Below are lattice parameter c and c-axis lattice thermal conductivity at 300 K of 9 crystals of space group I-42m, all computed with r2SCAN using the unnamed plane-wave code.

```
crystal      c (Å)  c-axis lattice thermal conductivity at 300 K (W/(m K))
CdAg2GeTe4  12.758                                                     1.1
CdAg2SiSe4  12.094                                                     0.5
InCd2AgSe4  12.049                                                     2.4
CdCu2GeTe4  11.997                                                     4.8
Cu3SbSe4    11.289                                                     4.3
Zn2InCuS4   10.956                                                    12.9
Cu2ZnSnS4   10.853                                                     9.3
Zn2GaCuS4   10.633                                                    16.3
Zn2AlCuS4   10.630                                                    12.4
```

Crystals whose c-axis lattice thermal conductivity at 300 K is higher tend to have a smaller lattice parameter c. An exception: CdAg2GeTe4 has the higher c-axis lattice thermal conductivity at 300 K (1.1 W/(m K) against 0.5 W/(m K) for CdAg2SiSe4) but a larger lattice parameter c (12.758 Å against 12.094 Å).

With 16.3 W/(m K), Zn2GaCuS4 tops the table in c-axis lattice thermal conductivity at 300 K. At the bottom is CdAg2SiSe4, with 0.5 W/(m K). Going down the group, the c-axis lattice thermal conductivity at 300 K changes direction: Zn2AlCuS4 12.4 W/(m K), Zn2GaCuS4 16.3 W/(m K), Zn2InCuS4 12.9 W/(m K). The 4 crystals that contain sulfur have a mean c-axis lattice thermal conductivity at 300 K of 12.7 W/(m K), the others one of 2.6 W/(m K).